**Crystals of space group P6_3/mcm that contain silicon: lattice parameter c and mean nearest-neighbour distance**

The table lists 6 crystals of space group P6_3/mcm that contain silicon. For each one it gives the lattice parameter c and mean nearest-neighbour distance. All values were calculated with PBE in GPAW 26.7.0.

```
crystal,c (Å),mean nearest-neighbour distance (Å)
Mn5Si3,4.7937,2.39
Ti5Si3,5.1331,2.57
Ti3W2Si3,5.1426,2.55
Nb5Si3,5.2698,2.61
Hf5Si3,5.5182,2.72
Zr5Si3,5.5687,2.75
```

Compare the lattice parameter c and mean nearest-neighbour distance columns. Mostly, where the lattice parameter c is larger, the mean nearest-neighbour distance is larger too. Not all crystals follow it. Ti3W2Si3 has a larger lattice parameter c than Ti5Si3, 5.1426 Å versus 5.1331 Å. Its mean nearest-neighbour distance, however, is smaller: 2.55 Å versus 2.57 Å.

The lattice parameter c spans from 4.7937 Å for Mn5Si3 to 5.5687 Å for Zr5Si3. Going down a group gives this series: Ti5Si3 5.1331 Å, Zr5Si3 5.5687 Å, Hf5Si3 5.5182 Å. The lattice parameter c shows no steady rise or fall.